## Worked example: elastic constant C11, density, elastic constant C33 and bulk modulus of crystals that contain molybdenum

Using UPET 0.3.1 with PET-OMAD-S, elastic constant C11, density, elastic constant C33 and bulk modulus were computed for 11 crystals that contain molybdenum, and these values make up the table below.

| crystal | C11 (GPa) | density (g/cm³) | C33 (GPa) | bulk modulus (GPa) |
|---|---|---|---|---|
| NbMo2CN2 (P3m1) | 518 | 8.759 | 648 | 316.7 |
| Zr3Mo3Si2 (R32) | 267 | 7.745 | 264 | 164.3 |
| TaMoCN (R3m) | 468 | 11.932 | 423 | 288.3 |
| TiMo2N (P4/nmm) | 389 | 8.437 | 474 | 252.5 |
| W3Mo5N8 (P-3m1) | 565 | 11.980 | 678 | 355.3 |
| Ta3ZnMo3Ge (R3) | 324 | 12.828 | 310 | 204.2 |
| ScTi6Mo (P-6m2) | 158 | 5.236 | 181 | 120.8 |
| Ru3Mo2 (P3m1) | 410 | 11.630 | 498 | 286.5 |
| HfMoN2 (P-3m1) | 419 | 11.711 | 594 | 284.0 |
| Zr3MoN4 (P-6m2) | 427 | 7.904 | 412 | 254.8 |
| TiAlMoC (P-6m2) | 286 | 5.763 | 289 | 157.8 |

Of all entries, Ta3ZnMo3Ge shows the highest density (12.828 g/cm³), while ScTi6Mo shows the lowest (5.236 g/cm³). Bulk modulus and density tend to move together here, a higher bulk modulus mostly coming with a higher density. Compare NbMo2CN2 with Ta3ZnMo3Ge. With 316.7 GPa against 204.2 GPa, NbMo2CN2 has the higher bulk modulus, and still its density is lower: 8.759 g/cm³ against 12.828 g/cm³. If only the 3 crystals that contain titanium are taken, the mean density is 6.479 g/cm³. Without them it is 10.561 g/cm³.

Not all of the crystals here need be makeable, and calculations of this kind cannot settle that. Some exist only on paper.